## Ionisation energy, band gap and electron affinity in a set of films with (111) faces

This table gathers calculated ionisation energy, band gap and electron affinity for 10 films with (111) faces. The calculations were done in Quantum ESPRESSO with PBE.

| crystal | crystal structure | film | ionisation energy (eV) | band gap (eV) | electron affinity (eV) |
|---|---|---|---|---|---|
| BaF2(111) | fluorite | 18.0 Å | 7.25 | 6.110 | 1.1 |
| Cd3H2F4(111) | – | 10 Å, H at the surface | 5.59 | 2.184 | 3.4 |
| SrF2(111) | fluorite | 6.8 Å | 7.66 | 6.266 | 1.4 |
| Ag2O(111) | Pn-3m | 5.6 Å | 5.42 | 0.686 | 4.7 |
| C(111) | diamond | 18.6 Å, H-capped | 3.47 | 2.594 | 0.9 |
| Si4H(111) | – | 13 Å, H-capped, H at the surface | 4.79 | 1.009 | 3.8 |
| SrH2(111) | fluorite | 13.5 Å | 4.08 | 1.442 | 2.6 |
| Si(111) | diamond | 9.4 Å, H-capped | 4.84 | 1.142 | 3.7 |
| Cs2SnI6(111) | Fm-3m | 7.0 Å | 5.78 | 0.701 | 5.1 |
| RbKS(111) | – | 9 Å, K at the surface | 3.30 | 1.882 | 1.4 |

Of the crystals in the table, SrF2(111) has the largest band gap, at 6.266 eV, and Ag2O(111) has the smallest band gap, at 0.686 eV. On the whole, the electron affinity goes down as the band gap goes up: where the band gap is larger, the electron affinity tends to be smaller. SrF2(111) and C(111) go against this. Although SrF2(111) has the larger band gap of the two, 6.266 eV against 2.594 eV, its electron affinity is larger, 1.4 eV against 0.9 eV. If we split the table, the 3 crystals that contain fluorine come to a mean band gap of 4.853 eV, compared with 1.351 eV for the others.